### The density and band gap of crystals of space group Fddd

The following table summarises calculated density and band gap for 12 crystals of space group Fddd, obtained with r2SCAN in VASP. The mean atomic mass given in the table is not a calculated result but follows directly from the chemical formula.

| crystal | mean atomic mass (u) | density (g/cm³) | band gap (eV) |
|---|---|---|---|
| TaSi2 | 79.04 | 9.0 | 0.0 |
| K2VAgS4 | 45.66 | 2.9 | 1.5 |
| V | 50.94 | 6.3 | 0.0 |
| Mg2Cu | 37.39 | 3.5 | 0.0 |
| Mo | 95.95 | 10.0 | 0.0 |
| HfSi2 | 78.22 | 8.1 | 0.0 |
| K2TaAgS4 | 61.91 | 3.7 | 2.8 |
| BiOF | 81.33 | 8.7 | 3.4 |
| K2NbAgS4 | 50.90 | 3.0 | 2.4 |
| VSi2 | 35.70 | 4.7 | 0.0 |
| TiGe2 | 64.38 | 6.8 | 0.0 |
| TiSi2 | 34.68 | 4.1 | 0.0 |

In these crystals, a higher mean atomic mass generally goes along with a higher density. A counterexample is provided by K2VAgS4, whose mean atomic mass of 45.66 u is higher than the 34.68 u of TiSi2, while its density of 2.9 g/cm³ is lower than that of TiSi2, which is 4.1 g/cm³. Why is K2VAgS4 less dense than TiSi2, when its atoms are heavier? The explanation lies in the volumes: each atom of K2VAgS4 occupies 26.2 Å³, each atom of TiSi2 only 14.0 Å³, and since density is mean atomic mass over volume per atom, this difference decides the outcome. At 10.0 g/cm³, the density of Mo is highest among these crystals, and at 2.9 g/cm³, that of K2VAgS4 is lowest. The density increases monotonically along K2VAgS4 2.9 g/cm³, K2NbAgS4 3.0 g/cm³, K2TaAgS4 3.7 g/cm³, in which one element is replaced by the next heavier member of its group. V and K2NbAgS4 have almost the same mean atomic mass, 50.94 u and 50.90 u, yet their values of the density differ clearly, at 6.3 g/cm³ and 3.0 g/cm³.